### Table of band gaps for crystals of space group R-3m that contain tin

We calculated the band gaps of 8 crystals of space group R-3m that contain tin with HSE06, using the unnamed code. The table collects the results. Structure relaxation was done separately, with PBEsol. Mean atomic mass comes straight from the formula, not from the calculations.

```
crystal      mean atomic mass (u)  band gap (eV)
ZrSn3Te8                   122.35            0.0
AuSn2                      144.80            0.0
Ni3Sn2S2                    68.23            0.0
ZrSn3S8                     58.65            1.5
GeSnTe2                    111.63            0.3
Sn2SeS                      87.11            0.1
Mg6SnO7                     26.90            0.7
Cs4GeSnCl12                 63.80            3.7
```

Crystals with a larger band gap mostly have a lower mean atomic mass. Compare GeSnTe2 and Ni3Sn2S2. The band gap of GeSnTe2 is larger, 0.3 eV against 0.0 eV, but its mean atomic mass is higher: 111.63 u against 68.23 u.